Densities of states near the Fermi level across a set of crystals that contain tantalum

Calculations with PBE in FLEUR provide the densities of states near the Fermi level of the 16 crystals that contain tantalum gathered in the table below. Of the quantities in the table, only the mean atomic mass is not a calculated result, being given by the formula of each crystal.

\begin{tabular}{lrrr}
\hline
crystal & structure & DOS within 0.2 eV of the Fermi level (states/eV per atom) & mean atomic mass (u) \\
\hline
TiTa & CsCl type & 2.07 & 114.41 \\
TiTaW & P3m1 & 1.29 & 137.55 \\
TaNbV & Imma & 0.98 & 108.27 \\
TaCo3Ru3Mo & Pm & 0.92 & 94.61 \\
TaCo2Rh & P4/mmm & 0.86 & 100.43 \\
ZrTaN2 & P3m1 & 0.72 & 75.05 \\
ScTaMo4 & F-43m & 0.51 & 101.62 \\
Ta2WN3 & P-62m & 0.50 & 97.96 \\
TaAl & WC type & 0.49 & 103.97 \\
Ta2WMoP4 & Pm & 0.47 & 95.70 \\
Ta3VMoC5 & R3m & 0.45 & 74.98 \\
Ta3Al5 & P4/mmm & 0.44 & 84.72 \\
TaW2N3 & P-6m2 & 0.43 & 98.44 \\
TaNbSi2 & Amm2 & 0.39 & 82.51 \\
TiTaC2 & R3m & 0.36 & 63.21 \\
TaNbN2 & P-3m1 & 0.21 & 75.47 \\
\hline
\end{tabular}

Among these crystals the density of states near the Fermi level is highest for TiTa, at 2.07 states/eV per atom, and lowest for TaNbN2, at 0.21 states/eV per atom. The mean atomic mass and the density of states near the Fermi level tend to go together: where the mean atomic mass is higher, the density of states near the Fermi level is mostly higher as well. Compare TaW2N3 and ZrTaN2. Although the mean atomic mass of TaW2N3 is higher (98.44 u against 75.05 u), its density of states near the Fermi level (0.43 states/eV per atom) is lower than the 0.72 states/eV per atom of ZrTaN2. Among the 3 crystals that contain titanium, the density of states near the Fermi level is 1.24 states/eV per atom on average, while the remaining crystals give a mean of 0.57 states/eV per atom.